For 7 crystals of space group P-6m2, we calculated the density of states near the Fermi level, density, formation energy and volume per atom with PBEsol, using VASP. The results are given below.

| crystal | DOS within 0.2 eV of the Fermi level (states/eV per atom) | density (g/cm³) | formation energy (eV/atom) | volume per atom (Å³) |
|---|---|---|---|---|
| IrRu7 | 0.754 | 13.93 | −0.02 | 13.41 |
| Co6NiIr | 0.985 | 11.51 | 0.00 | 10.90 |
| ZnCo3NiCu3 | 0.827 | 9.24 | 0.07 | 11.04 |
| AlCu7 | 0.258 | 8.39 | −0.10 | 11.68 |
| NbRuCN | 0.746 | 7.72 | −0.11 | 11.83 |
| MgZrInC | 0.327 | 5.58 | −0.30 | 18.03 |
| Sc2CuSO3 | 0.364 | 3.84 | −2.20 | 14.43 |

Where the formation energy is higher, the density is usually higher too. The trend does not hold for ZnCo3NiCu3 and IrRu7. Although the formation energy of ZnCo3NiCu3 is higher (0.07 eV/atom compared with −0.02 eV/atom), its density is lower, at 9.24 g/cm³ against 13.93 g/cm³. The formation energy spans from −2.20 eV/atom for Sc2CuSO3 to 0.07 eV/atom for ZnCo3NiCu3.